**Crystals that contain nickel: shortest interatomic distances**

Calculations with PBE in the unnamed code gave the shortest interatomic distances of 11 crystals that contain nickel. The table below shows the results. The mean atomic mass is not a calculated result. It follows from the chemical formula.

| crystal | structure | shortest distance (Å) | mean atomic mass (u) |
|---|---|---|---|
| NiSb | NiAs type | 2.58 | 90.2 |
| Ni3Sn4 | C2/m | 2.56 | 93.0 |
| Ni3Ge | Cu3Au type | 2.53 | 62.2 |
| FeNi3 | Cu3Au type | 2.51 | 58.0 |
| AlNi | CsCl type | 2.51 | 42.8 |
| NiSi2 | Fm-3m | 2.36 | 38.3 |
| NiGe | Pnma | 2.35 | 65.7 |
| Ni2Si | Pnma | 2.31 | 48.5 |
| NiSi | Pnma | 2.29 | 43.4 |
| NiO | CsCl type | 2.26 | 37.3 |
| NiO | rock salt | 2.11 | 37.3 |

The mean atomic mass and the shortest interatomic distance tend to rise together. A higher mean atomic mass usually goes with a larger shortest interatomic distance. Compare NiGe and AlNi. The mean atomic mass is 65.7 u for NiGe and 42.8 u for AlNi. The shortest interatomic distance is 2.35 Å for NiGe and 2.51 Å for AlNi. So NiGe has the higher mean atomic mass but the smaller shortest interatomic distance. Among these crystals, the shortest interatomic distance is largest for NiSb and smallest for NiO (rock salt). The values are 2.58 Å and 2.11 Å.